Calculated mean nearest-neighbour distance and density of crystals of space group Pmmm that contain silicon

The data set covers 8 crystals of space group Pmmm that contain silicon. Their mean nearest-neighbour distance and density are computed values, from PBEsol calculations run in VASP 6.6.1. Unlike the other columns, the mean atomic mass comes straight from the composition and involves no calculation of the crystal.

```
crystal     mean nearest-neighbour distance (Å)  density (g/cm³)  mean atomic mass (u)
Li6SiTe                                    2.51             1.67                 24.67
TiSi2SnO8                                  1.85             5.03                 29.23
Na6SiTe                                    2.90             1.64                 36.70
TiCo2RuSi8                                 2.35             4.98                 40.96
Co3RuSi8                                   2.31             5.32                 41.88
SiSn3O8                                    1.95             6.35                 42.68
Ti2ZnSi                                    2.70             5.47                 47.30
K6SiTe                                     3.35             1.50                 48.78
```

K6SiTe has the largest mean nearest-neighbour distance of all entries, at 3.35 Å. At the other end is TiSi2SnO8, with 1.85 Å. As a rule, though not without exception, a larger mean nearest-neighbour distance is accompanied by a lower density in this set. The trend does not hold for Ti2ZnSi and TiSi2SnO8. Although Ti2ZnSi has the larger mean nearest-neighbour distance of the two (2.70 Å versus 1.85 Å), its density of 5.47 g/cm³ is higher than that of TiSi2SnO8 (5.03 g/cm³).